Calculated values of the defect formation energy and maximum gap near the Fermi level are presented for 17 point defects in crystals that contain selenium. The calculations were carried out with GPAW 26.7.0 at the PBE+D3(BJ) level.

```
crystal	crystal structure	defect	defect formation energy (eV)	max. gap near the Fermi level (eV)
BiSb3Te5Se	Cm	Te vacancy (site 3 of 5), cell of 29 atoms	1.6	0.202
HfSeS	P2/m	Se-on-Hf antisite (next to 4 S and 2 Se), −3% biaxial strain in the (100) plane, cell of 24 atoms	5.4	0.225
HfSe2	CdI2 type	Hf vacancy, −1.5% biaxial strain in the (0001) plane, cell of 26 atoms	6.7	0.256
Mo2Se3S	P3m1	Se-on-Mo antisite (next to 3 S and 3 Se), cell of 24 atoms	5.4	0.336
WMoSe2S2	P3m1	Se-on-W antisite, cell of 24 atoms	5.5	0.349
Hf5SeS9	P3m1	Se-on-S antisite (site 9 of 9), cell of 45 atoms	0.6	0.421
YGaSe3	P3m1	Se vacancy (next to 3 Ga), cell of 34 atoms	3.0	0.427
In4Se3S	P3m1	S-on-Se antisite (site 2 of 3), cell of 32 atoms	-0.2	0.438
Mo2TeSe3	P3m1	Te-on-Se antisite (site 3 of 3), cell of 24 atoms	0.6	0.457
WMo3Se8	Pmm2	Se vacancy (site 4 of 4), cell of 23 atoms	3.2	0.472
WMoTeSe3	P3m1	Te-on-Se antisite (site 3 of 3), cell of 24 atoms	0.6	0.536
ZrHf2Se2S4	C2/m	S-on-Se antisite, cell of 27 atoms	-0.5	0.613
Mo4SeS7	P3m1	S-on-Se antisite, cell of 48 atoms	-0.6	0.669
W2Se3S	P3m1	Li interstitial, cell of 25 atoms	-0.3	0.828
WSeS	R3m	S-on-Se antisite, cell of 36 atoms	-0.6	0.848
Ga2SeS	P-6m2	Se-on-S antisite, cell of 72 atoms	0.3	1.005
AlPSe2S2	P-4	Al-on-P antisite, cell of 24 atoms	0.3	1.696
```

Across the table, the maximum gap near the Fermi level spans from 0.202 eV in the Te vacancy in BiSb3Te5Se up to 1.696 eV in the Al-on-P antisite in AlPSe2S2. On the whole, the data show an inverse tendency, with a smaller maximum gap near the Fermi level mostly found alongside a higher defect formation energy. One exception is the Se-on-W antisite in WMoSe2S2 relative to the Te vacancy in BiSb3Te5Se. The defect formation energy is 5.5 eV for the Se-on-W antisite in WMoSe2S2 and 1.6 eV for the Te vacancy in BiSb3Te5Se, but the maximum gap near the Fermi level of the Se-on-W antisite in WMoSe2S2, 0.349 eV, is larger than the 0.202 eV of the Te vacancy in BiSb3Te5Se.

The defects are neutral throughout, and the reported energies assume exchange of atoms with the pure elements.